For 9 films with (11-20) faces I ran PBE+D3(BJ) calculations in CP2K. The table gives the resulting band gap, electron affinity and ionisation energy. The geometries come from an earlier LDA relaxation.

| crystal | crystal structure | film | band gap (eV) | electron affinity (eV) | ionisation energy (eV) |
|---|---|---|---|---|---|
| La2AlGaO6(11-20) | R-3 | 10.8 Å | 3.433 | 2.8 | 6.24 |
| LiBSe2(11-20) | P3m1 | 3.5 Å | 2.288 | 3.4 | 5.66 |
| ZnTe(11-20) | wurtzite | 6.4 Å | 1.950 | 3.2 | 5.20 |
| Cd2TeS(11-20) | P3m1 | 6.5 Å | 1.937 | 3.6 | 5.55 |
| Al4C3(11-20) | R-3m | 6.6 Å | 1.414 | 3.2 | 4.63 |
| ZnSiN2(11-20) | R3m | 9.1 Å | 1.187 | 4.1 | 5.33 |
| GaInSb2(11-20) | R3m | 4.4 Å | 1.072 | 3.8 | 4.84 |
| Hg2TeSe(11-20) | P3m1 | 8.9 Å | 0.837 | 4.3 | 5.11 |
| Hg3TeS2(11-20) | P3m1 | 8.5 Å | 0.745 | 4.4 | 5.13 |

The electron affinity and the band gap tend to move in opposite directions here. Compare LiBSe2(11-20) and Al4C3(11-20). The electron affinity of LiBSe2(11-20) is larger (3.4 eV against 3.2 eV), but its band gap, 2.288 eV, is larger than that of Al4C3(11-20), 1.414 eV. The band gap ranges from 0.745 eV for Hg3TeS2(11-20) to 3.433 eV for La2AlGaO6(11-20).